The table covers 8 crystals of space group Cm. Each row gives volume per atom, formation energy and density of states near the Fermi level as calculated with PBEsol, using VASP.

| crystal | volume per atom (Å³) | formation energy (eV/atom) | DOS within 0.2 eV of the Fermi level (states/eV per atom) |
|---|---|---|---|
| Ba2Sn2Te3Se3 | 33.74 | -0.7954 | 0.2 |
| MgIn2As | 23.95 | -0.1381 | 0.2 |
| InCuSn | 20.73 | 0.0799 | 0.3 |
| Ni3SiSn3 | 16.16 | -0.2900 | 0.4 |
| Zr2VWN4 | 10.69 | -1.1554 | 0.4 |
| Ti3VC2N2 | 9.34 | -1.3188 | 0.4 |
| PtW2Si3 | 14.11 | -0.2044 | 0.5 |
| Ti2CuW2 | 15.09 | 0.1031 | 1.0 |

Crystals with a larger volume per atom mostly have a lower density of states near the Fermi level, though not without exception. Against this tendency, Ti2CuW2 has a larger volume per atom than Ti3VC2N2 (15.09 Å³ against 9.34 Å³) and yet a higher density of states near the Fermi level (1.0 states/eV per atom against 0.4 states/eV per atom). Averaged over the crystals that contain tungsten, 3 in all, the density of states near the Fermi level is 0.6 states/eV per atom. For the rest it is 0.3 states/eV per atom.